For a first look at point defects in crystals that contain caesium, the table shows the maximum atomic spin moment and maximum gap near the Fermi level of 7 of them, as calculated with LAK in VASP. A different method, PBEsol, was used earlier to relax the crystal structures.

| crystal | crystal structure | defect | max. spin moment of an atom (μB) | max. gap near the Fermi level (eV) |
|---|---|---|---|---|
| CsKCl2 | Cmcm | Cl vacancy (7-fold site), cell of 31 atoms | 0.02 | 4.365 |
| Cs2PtC2 | P-3m1 | Cu-doped, cell of 30 atoms | 0.03 | 1.106 |
| Cs2Mg2I3Br3 | P-6m2 | Cs vacancy (site 1 of 2), cell of 29 atoms | 0.09 | 4.459 |
| CsAlO2 | I4_1/amd | Hg-doped, −1% biaxial strain in the (001) plane, cell of 32 atoms | 0.14 | 3.424 |
| CsAgBr2 | Cmcm | Te-doped, cell of 32 atoms | 0.28 | 2.043 |
| Cs2LiInCl6 | Fm-3m | 16.7% O | 0.72 | 3.737 |
| CsNiCl3 | P6_3/mmc | 25% Cu | 1.61 | 2.276 |

Of all the crystals in the table, the Cs vacancy in Cs2Mg2I3Br3 has the largest maximum gap near the Fermi level, 4.459 eV, and Cu-doped Cs2PtC2 has the smallest, 1.106 eV. For this set of crystals, there is no clear link between the maximum atomic spin moment and the maximum gap near the Fermi level.